This table covers 15 crystals of the CsCl type. Its columns hold the lattice parameter a, elastic constant C11 and elastic constant C12, which we obtain from MACE-MPA-0 calculations in MACE.

| crystal | a (Å) | C11 (GPa) | C12 (GPa) |
|---|---|---|---|
| ScAl | 3.39 | 122.4 | 66.5 |
| TiMo | 3.17 | 169.4 | 105.9 |
| MnRh | 3.05 | 258.4 | 158.9 |
| HfAu | 3.40 | 119.8 | 128.4 |
| TiAu | 3.27 | 123.0 | 124.0 |
| MnPd | 3.12 | 164.3 | 139.0 |
| MgAu | 3.30 | 91.9 | 66.2 |
| GdMn | 3.54 | 73.8 | 37.5 |
| NiSi | 2.81 | 172.8 | 166.1 |
| HfPt | 3.33 | 191.8 | 160.8 |
| TiAg | 3.29 | 108.8 | 98.2 |
| CoMo | 2.98 | 131.8 | 272.3 |
| TiCu | 3.08 | 115.1 | 112.6 |
| AlRh | 3.00 | 318.9 | 146.2 |
| LiZr | 3.35 | 68.2 | 39.8 |

- We find the highest elastic constant C12 for CoMo, at 272.3 GPa, and the lowest elastic constant C12 for GdMn, at 37.5 GPa.
- On the whole, the crystals with the higher elastic constant C11 also have the higher elastic constant C12.
- Compare AlRh and CoMo. The elastic constant C11 of AlRh is higher, 318.9 GPa against 131.8 GPa, but its elastic constant C12 is lower: 146.2 GPa against 272.3 GPa.
- Going down the group in TiCu 112.6 GPa, TiAg 98.2 GPa, TiAu 124.0 GPa, the elastic constant C12 does not change in one direction.